### Computed volume per atom, band gap and density across crystals of space group I4_1/amd

This section collects volume per atom, band gap and density for 6 crystals of space group I4_1/amd. The values are results of rSCAN calculations carried out with VASP 6.6.1. Only the mean atomic mass is not a calculated quantity here. It is fixed by the formula.

```json
[
  {"crystal": "YPO4", "mean atomic mass (u)": 30.6, "volume per atom (Å³)": 11.87, "band gap (eV)": 6.59, "density (g/cm³)": 4.288},
  {"crystal": "ZrSiO4", "mean atomic mass (u)": 30.6, "volume per atom (Å³)": 10.91, "band gap (eV)": 5.22, "density (g/cm³)": 4.651},
  {"crystal": "TiO2", "mean atomic mass (u)": 26.6, "volume per atom (Å³)": 11.44, "band gap (eV)": 2.50, "density (g/cm³)": 3.863},
  {"crystal": "SnO2", "mean atomic mass (u)": 50.2, "volume per atom (Å³)": 13.53, "band gap (eV)": 2.30, "density (g/cm³)": 6.166},
  {"crystal": "Si2Ge", "mean atomic mass (u)": 42.9, "volume per atom (Å³)": 20.94, "band gap (eV)": 0.64, "density (g/cm³)": 3.404},
  {"crystal": "Si", "mean atomic mass (u)": 28.1, "volume per atom (Å³)": 15.16, "band gap (eV)": 0.00, "density (g/cm³)": 3.077}
]
```

The band gap and the volume per atom tend to move in opposite directions: a larger band gap usually comes with a smaller volume per atom. Against this trend, YPO4 has a larger band gap than ZrSiO4 (6.59 eV versus 5.22 eV), and still the volume per atom of YPO4 is larger: 11.87 Å³ against 10.91 Å³. Among these crystals, Si2Ge has the largest volume per atom (20.94 Å³), while ZrSiO4 has the smallest (10.91 Å³). If the table is split into the 3 crystals that contain silicon and the remainder, the mean volume per atom is 15.67 Å³ in the first group and 12.28 Å³ in the second.